# Change in volume per atom, substitution energy and distance to the site's neighbours across iron-doped crystals

For 12 iron-doped crystals, the change in volume per atom, substitution energy and distance to the site's neighbours given here were computed with PET-OMat-S+D3(BJ), using UPET.

```
crystal      crystal structure                                                                 defect  change in volume (%)  substitution energy (eV)  mean distance to neighbours (Å)
RuSb2                     Pnnm                                             Fe-doped, cell of 24 atoms                  -1.0                     0.536                             2.57
InCuSe2                  I-42d                                             Fe-doped, cell of 32 atoms                   0.6                     0.597                             2.41
AlGaIn2Se3S               P3m1                                             Fe-doped, cell of 32 atoms                  -0.6                     1.610                             2.41
GaInSe2                   P3m1                                             Fe-doped, cell of 32 atoms                  -0.5                     1.648                             2.46
Ga3InTe4                  P3m1                                             Fe-doped, cell of 32 atoms                  -0.9                     1.713                             2.58
AlGa3P4                  P-43m                                             Fe-doped, cell of 32 atoms                  -0.7                     1.945                             2.28
WMoSe4                   P-6m2                                             Fe-doped, cell of 24 atoms                  -1.0                     1.950                             2.45
Al2SeS                   P-6m2                                             Fe-doped, cell of 32 atoms                  -0.7                     1.982                             2.32
W3MoS8                    Pmm2                                             Fe-doped, cell of 24 atoms                  -1.5                     2.286                             2.32
BP                    wurtzite                                             Fe-doped, cell of 36 atoms                   1.8                     2.372                             2.10
MoS2                  P6_3/mmc  Fe-doped, +0.75% biaxial strain in the (0001) plane, cell of 24 atoms                  -0.8                     2.454                             2.31
WMoS4                    P-6m2     Fe-doped, +2% biaxial strain in the (0001) plane, cell of 24 atoms                  -0.9                     2.495                             2.32
```

Sorting the table by distance to the site's neighbours shows the substitution energy changing in the opposite direction in most cases, if not in all. Not every pair follows it, however. For Fe-doped Ga3InTe4 the distance to the site's neighbours is 2.58 Å and for Fe-doped InCuSe2 it is 2.41 Å, so Fe-doped Ga3InTe4 has the larger distance to the site's neighbours, but its substitution energy of 1.713 eV is higher than the 0.597 eV found for Fe-doped InCuSe2. A near match in distance to the site's neighbours (2.57 Å for Fe-doped RuSb2, 2.58 Å for Fe-doped Ga3InTe4) does not carry over to the substitution energy, which is 0.536 eV for Fe-doped RuSb2 and 1.713 eV for Fe-doped Ga3InTe4.